## Table of mean nearest-neighbour distances for crystals that contain germanium

Using VASP and PBE, we calculated the mean nearest-neighbour distances for 11 crystals that contain germanium, and the table shows the results. The average atomic mass comes from the chemical formula rather than from the calculations.

| crystal | mean nearest-neighbour distance (Å) | mean atomic mass (u) |
|---|---|---|
| Ge4SnTe3Se2 (I4mm) | 2.753 | 95.0 |
| Ta3Ge5 (Pmmm) | 2.642 | 113.2 |
| Si5Ge3Pb4 (P3m1) | 2.535 | 98.9 |
| V4Si3Ge (Pmmm) | 2.485 | 45.1 |
| SiGe3 (P-3m1) | 2.448 | 61.5 |
| Ni3IrGe4 (P2_1/m) | 2.388 | 82.4 |
| ZrNbGeO6 (P3m1) | 2.038 | 39.2 |
| Hf2TiGeO8 (P-4m2) | 1.969 | 50.5 |
| GeSn3C6 (Cm) | 1.778 | 50.1 |
| CdSiGeSnO7 (P1) | 1.775 | 40.3 |
| TiBe2GeO6 (R3) | 1.661 | 23.5 |

Of all the crystals here, Ge4SnTe3Se2 has the largest mean nearest-neighbour distance (2.753 Å) and TiBe2GeO6 the smallest (1.661 Å). Look down the table and a trend appears: crystals whose mean atomic mass is higher usually have a mean nearest-neighbour distance that is larger. Ni3IrGe4 and V4Si3Ge go against this trend. Ni3IrGe4 has the higher mean atomic mass (82.4 u against 45.1 u), yet its mean nearest-neighbour distance is smaller, at 2.388 Å against 2.485 Å.